This table covers 10 crystals of two elements. The columns give electron–phonon coupling constant, density and density of states near the Fermi level, calculated with r2SCAN in the unnamed code.

| crystal | structure | electron–phonon coupling λ | density (g/cm³) | DOS within 0.2 eV of the Fermi level (states/eV per atom) |
|---|---|---|---|---|
| ScTi5 | P-62m | 0.45 | 4.303 | 0.90 |
| MgAg | CsCl type | 0.24 | 6.081 | 0.27 |
| Zr2C | CdI2 type | 0.26 | 6.166 | 0.61 |
| V5In | Cmmm | 0.49 | 7.062 | 0.75 |
| Al3Pd5 | Cmmm | 0.33 | 8.895 | 0.36 |
| MoSb | WC type | 0.36 | 9.157 | 0.43 |
| ScPd3 | Cu3Au type | 0.26 | 9.638 | 0.55 |
| CuRu3 | P4/mmm | 0.88 | 11.589 | 1.20 |
| WP | WC type | 0.31 | 12.335 | 0.36 |
| Pt2W | Cmcm | 0.37 | 20.890 | 0.41 |

- Crystals with a larger electron–phonon coupling constant mostly have a higher density of states near the Fermi level as well.
- Pt2W and Zr2C break the trend. The electron–phonon coupling constant is larger for Pt2W (0.37) than for Zr2C (0.26). The density of states near the Fermi level is lower for Pt2W (0.41 states/eV per atom) than for Zr2C (0.61 states/eV per atom).
- CuRu3 has the largest electron–phonon coupling constant in the table, 0.88. The smallest electron–phonon coupling constant belongs to MgAg, with 0.24.